This entry covers 14 crystals that contain oxygen. Their net spin moment per atom and formation energy come from PBE+U calculations run in VASP. The mean atomic mass in the table is not a calculated result. It follows directly from the formula.

| crystal | structure | mean atomic mass (u) | net moment per atom (μB) | formation energy (eV/atom) |
|---|---|---|---|---|
| Ni2AgSbO4 | P4/nmm | 51.38 | 0.500 | −1.058 |
| NaTaMnO5 | C2/c | 42.36 | 0.375 | −2.455 |
| Na2NiSi2O6 | Fdd2 | 23.35 | 0.182 | −2.585 |
| VPbOF4 | Fdd2 | 50.02 | 0.143 | −2.794 |
| VZnCdO4 | P4_322 | 41.82 | 0.143 | −1.931 |
| CrAg8O6 | P6_3cm | 67.40 | 0.096 | −0.546 |
| Ca2VSi2O8 | P4bm | 24.25 | 0.077 | −3.136 |
| CdNi11O16 | P-4m2 | 36.21 | 0.071 | −1.040 |
| Ca7VCo2O12 | R32 | 29.15 | 0.045 | −2.766 |
| Tl2FeO2 | Ibam | 99.32 | 0.000 | −0.981 |
| MnFeGe2O6 | C2/c | 35.20 | 0.000 | −2.017 |
| Ba3Fe2TeO9 | P6_3mc | 53.02 | 0.000 | −2.402 |
| Rb4V2O7 | C2/m | 42.75 | 0.000 | −2.370 |
| YFeSi2O7 | C2 | 28.45 | 0.000 | −3.096 |

No clear link between the net spin moment per atom and the mean atomic mass shows up in these results. On average, the net spin moment per atom comes to 0.251 μB for the 3 crystals that contain nickel and to 0.080 μB for the remaining ones.